The table lists the density of states near the Fermi level and Fermi velocity of 7 crystals of two elements. All values were calculated with PBE in VASP 6.6.1.

| crystal | DOS within 0.2 eV of the Fermi level (states/eV per atom) | mean Fermi velocity (×10⁵ m/s) |
|---|---|---|
| PdSb (rock salt) | 0.5 | 10.485 |
| LiCu2 (CdI2 type) | 0.3 | 9.322 |
| NiSi (zinc blende) | 0.5 | 8.321 |
| FeNi3 (P-6m2) | 1.2 | 2.497 |
| TiNi (Cmcm) | 0.7 | 1.966 |
| VSi (zinc blende) | 1.3 | 1.946 |
| NdGa (Cmcm) | 2.5 | 1.163 |

NdGa has the highest density of states near the Fermi level, 2.5 states/eV per atom. LiCu2 has the lowest density of states near the Fermi level, 0.3 states/eV per atom. Density of states near the Fermi level and Fermi velocity mostly run in opposite directions. A higher density of states near the Fermi level usually comes with a lower Fermi velocity. PdSb and LiCu2 go against this trend. The density of states near the Fermi level of PdSb is higher (0.5 states/eV per atom against 0.3 states/eV per atom). Yet its Fermi velocity is higher: 10.485 ×10⁵ m/s against 9.322 ×10⁵ m/s.